**Crystals that contain tin: mean nearest-neighbour distance and formation energy**

Here we compare mean nearest-neighbour distance and formation energy for 10 crystals that contain tin. The values come from calculations with SevenNet-l3i5, run in SevenNet. The formula fixes the mean atomic mass. It is not an output of the calculations.

\begin{tabular}{lrrrr}
\hline
crystal & structure & mean atomic mass (u) & mean nearest-neighbour distance (Å) & formation energy (eV/atom) \\
\hline
La5Sn3 & P6\_3/mcm & 131.33 & 3.307 & -0.711 \\
Sn4Se3S & Imma & 92.98 & 2.963 & -0.422 \\
CoCu2Sn & Heusler & 76.18 & 2.624 & 0.189 \\
ZrSnS4 & Pc & 56.36 & 2.590 & -0.790 \\
Ge3Sn & R3m & 84.15 & 2.542 & 0.017 \\
BaSr3Sn4O12 & Im-3m & 53.35 & 2.234 & -2.175 \\
In2SnO5 & Pnma & 53.54 & 2.045 & -1.453 \\
TiSn3O8 & C222 & 44.33 & 2.023 & -1.925 \\
HfGe2SnO8 & P-1 & 47.54 & 1.942 & -2.050 \\
Si2SnO6 & C2 & 30.10 & 1.668 & -2.287 \\
\hline
\end{tabular}

Formation energy spans from −2.287 eV/atom for Si2SnO6 to 0.189 eV/atom for CoCu2Sn. So CoCu2Sn has the highest formation energy and Si2SnO6 the lowest formation energy. In most cases, the formation energy is higher when the mean atomic mass is higher. This is a tendency, not a law. Take La5Sn3 and CoCu2Sn. La5Sn3 has the higher mean atomic mass, 131.33 u against 76.18 u. But its formation energy is lower, −0.711 eV/atom against 0.189 eV/atom. The 5 crystals that contain oxygen have a mean formation energy of −1.978 eV/atom. The others average −0.343 eV/atom.